**Computed density, bulk modulus and Young's modulus of crystals that contain sulfur**

Calculations with PET-MAD-S 1.6 in UPET gave the density, bulk modulus and Young's modulus of 8 crystals that contain sulfur, which are listed in the table.

```
crystal       structure  density (g/cm³)  bulk modulus (GPa)  Young's modulus (GPa)
Y3SeS2             Immm             5.15                85.9                  98.09
GaCuSeS            Pmm2             5.03                72.2                  83.69
ZnCu2SnSe2S2         C2             5.16                65.6                  71.75
NaIn5S8           F-43m             4.31                61.5                  43.37
Mg5Cd3S8           Cmm2             3.14                59.2                  50.86
Cd6Te3Se2S         C2/m             6.90                58.6                  70.31
Mg4Te3S              Cm             3.47                39.1                  34.80
Ba2SeS3              P1             4.05                34.5                  34.85
```

- Where the Young's modulus was higher, the bulk modulus was mostly higher too.
- An example that did not follow was Cd6Te3Se2S against NaIn5S8. The Young's modulus was 70.31 GPa for Cd6Te3Se2S and 43.37 GPa for NaIn5S8, yet the bulk modulus of Cd6Te3Se2S (58.6 GPa) was lower than that of NaIn5S8 (61.5 GPa).
- The 5 crystals that contain selenium had a mean Young's modulus of 71.74 GPa, the others one of 43.01 GPa.